**Table of change in volume per atom, gap between filled and empty levels and distance to the site's neighbours for point defects in crystals that contain strontium**

For 6 point defects in crystals that contain strontium I have put together the change in volume per atom, gap between filled and empty levels and distance to the site's neighbours below. None of these numbers are measured. They come from r2SCAN+rVV10 calculations run in the unnamed code.

| crystal | crystal structure | defect | change in volume (%) | gap between filled and empty levels (eV) | mean distance to neighbours (Å) |
|---|---|---|---|---|---|
| SrS3 | Aea2 | 12.5% Lu | -2.73 | 0.00 | 3.0066 |
| SrAgBiSe3 | P2_1/m | Sb-doped, cell of 24 atoms | -0.73 | 1.12 | 2.9029 |
| SrO2 | Cmcm | 6.25% Ba | 1.26 | 2.94 | 2.6348 |
| SrCuAs | P6_3/mmc | Zn-doped, cell of 24 atoms | 0.96 | 0.00 | 2.4638 |
| SrWO4 | I4_1/a | 10% Lu | -2.33 | 0.00 | 2.3677 |
| SrTiO3 | cubic perovskite | Sn-doped, cell of 40 atoms | 1.54 | 2.35 | 2.0101 |

There is a tendency for a larger gap between filled and empty levels to go with a larger change in volume per atom. It is a tendency, not a strict rule. Compare Sb-doped SrAgBiSe3 with Zn-doped SrCuAs: the gap between filled and empty levels is 1.12 eV for Sb-doped SrAgBiSe3 and 0.00 eV for Zn-doped SrCuAs, so Sb-doped SrAgBiSe3 has the larger gap between filled and empty levels. Even so, its change in volume per atom of -0.73 % is smaller than the 0.96 % of Zn-doped SrCuAs.